We calculate the minimum optical phonon frequency, band gap and maximum zone-centre phonon frequency without LO shift of 9 crystals that contain yttrium with LDA in the unnamed plane-wave code, and the table below gives the results.

\begin{tabular}{lrrrr}
\hline
crystal & structure & min. optical phonon at Γ (cm⁻¹) & band gap (eV) & max. phonon at Γ, no LO shift (cm⁻¹) \\
\hline
YSc2Al2N5 & Imm2 & -183 & 0.362 & 739.13 \\
Ba2YNbO6 & Fm-3m & -112 & 3.079 & 828.66 \\
YNbSiGeSe8 & I-4m2 & -53 & 0.000 & 478.36 \\
Y3GaInN5 & R3m & 59 & 1.181 & 593.05 \\
YMg2 & P6\_3/mmc & 64 & 0.000 & 331.89 \\
YBiTeO2 & I4mm & 68 & 0.914 & 476.69 \\
YGe & Cmcm & 111 & 0.000 & 216.37 \\
YIr2Si2 & I4/mmm & 111 & 0.000 & 506.11 \\
YTaO4 & P2/c & 124 & 4.008 & 815.27 \\
\hline
\end{tabular}

As a tendency, the table pairs a higher maximum zone-centre phonon frequency without LO shift with a larger band gap. YIr2Si2 and YBiTeO2 go against this tendency: YIr2Si2 has the higher maximum zone-centre phonon frequency without LO shift (506.11 cm⁻¹ against 476.69 cm⁻¹), yet its band gap is smaller, 0.000 eV against 0.914 eV. The 3 crystals that contain oxygen have a mean band gap of 2.667 eV, the others one of 0.257 eV. In the phonon table, a negative frequency marks an imaginary mode. Such a mode shows that the structure is not stable in this form.